The following table contains calculated ionisation energy, band gap and electron affinity for 9 films that contain hafnium. The calculations used HSE06@PBE as implemented in GPAW. The crystal structures were relaxed beforehand with r2SCAN, a different method from the one used for these values.

```
crystal         crystal structure    film  ionisation energy (eV)  band gap (eV)  electron affinity (eV)
Hf2N2O(101)                I4/mmm   3.7 Å                   5.955            4.0                   1.951
HfSiC2(11-20)                P3m1  10.1 Å                   4.138            2.0                   2.095
HfO2(001)                  P2_1/c  10.5 Å                   8.427            6.1                   2.375
ZrHfO4(010)                    Pc   5.2 Å                   8.513            5.8                   2.695
Sr2HfSiO6(110)              Fm-3m   8.2 Å                   6.350            2.8                   3.577
ZrHfSe4(010)               P2_1/m   5.9 Å                   5.438            1.6                   3.846
ZrHfS4(100)                 I-4m2   5.1 Å                   6.890            2.4                   4.479
HfSiO4(010)                  Cmmm  13.1 Å                   8.483            3.6                   4.899
HfSnO4(110)                I4_1md   9.6 Å                   9.071            4.1                   4.990
```

A larger band gap tends to accompany a higher ionisation energy, though not in every case. Hf2N2O(101) and ZrHfS4(100) are one exception. Hf2N2O(101) has the larger band gap of the two, 4.0 eV compared with 2.4 eV, while its ionisation energy, 5.955 eV, is lower than that of ZrHfS4(100), 6.890 eV. The tendency is also not followed by HfO2(001) relative to HfSnO4(110): with a larger band gap (6.1 eV as opposed to 4.1 eV), HfO2(001) has a lower ionisation energy (8.427 eV as opposed to 9.071 eV). HfSnO4(110) has the highest ionisation energy in the table, 9.071 eV. The lowest value, 4.138 eV, belongs to HfSiC2(11-20).